We calculated the maximum shift of a host atom, defect formation energy and density of states near the Fermi level of 7 point defects in crystals that contain gallium with r2SCAN, using the unnamed code. The results are collected in the table.

```json
[
  {"crystal": "Ga2InAu2", "crystal structure": "P6_3/mmc", "defect": "Au-on-In antisite, cell of 30 atoms", "max. shift of a host atom (Å)": 0.033, "defect formation energy (eV)": 0.9, "DOS within 0.4 eV of the Fermi level (states/eV per atom)": 0.327},
  {"crystal": "Al3GaIn2As6", "crystal structure": "C2/m", "defect": "In vacancy, cell of 35 atoms", "max. shift of a host atom (Å)": 0.638, "defect formation energy (eV)": 0.9, "DOS within 0.4 eV of the Fermi level (states/eV per atom)": 0.333},
  {"crystal": "GaFe3Ge2", "crystal structure": "P6/mmm", "defect": "Fe vacancy, cell of 35 atoms", "max. shift of a host atom (Å)": 0.074, "defect formation energy (eV)": 1.3, "DOS within 0.4 eV of the Fermi level (states/eV per atom)": 0.459},
  {"crystal": "SrGa2NiPt", "crystal structure": "P4/nmm", "defect": "Sr interstitial, cell of 31 atoms", "max. shift of a host atom (Å)": 2.339, "defect formation energy (eV)": 3.5, "DOS within 0.4 eV of the Fermi level (states/eV per atom)": 0.502},
  {"crystal": "Hf3GaC", "crystal structure": "Cmcm", "defect": "C vacancy, cell of 29 atoms", "max. shift of a host atom (Å)": 0.057, "defect formation energy (eV)": 3.1, "DOS within 0.4 eV of the Fermi level (states/eV per atom)": 0.539},
  {"crystal": "GaNi7P2", "crystal structure": "I4/mmm", "defect": "P vacancy, cell of 49 atoms", "max. shift of a host atom (Å)": 0.083, "defect formation energy (eV)": 3.4, "DOS within 0.4 eV of the Fermi level (states/eV per atom)": 0.550},
  {"crystal": "Nb6AlGa", "crystal structure": "Pm-3", "defect": "Al vacancy, cell of 31 atoms", "max. shift of a host atom (Å)": 0.023, "defect formation energy (eV)": 4.1, "DOS within 0.4 eV of the Fermi level (states/eV per atom)": 1.199}
]
```

In most cases, the crystals with the higher defect formation energy also showed the higher density of states near the Fermi level. An exception to this was found in the Sr interstitial in SrGa2NiPt compared with the C vacancy in Hf3GaC: 3.5 eV against 3.1 eV for the defect formation energy, which is higher for the Sr interstitial in SrGa2NiPt, but 0.502 states/eV per atom against 0.539 states/eV per atom for the density of states near the Fermi level, which is lower for the Sr interstitial in SrGa2NiPt.

We considered neutral defects only, with energies given for exchange of atoms with the pure elements.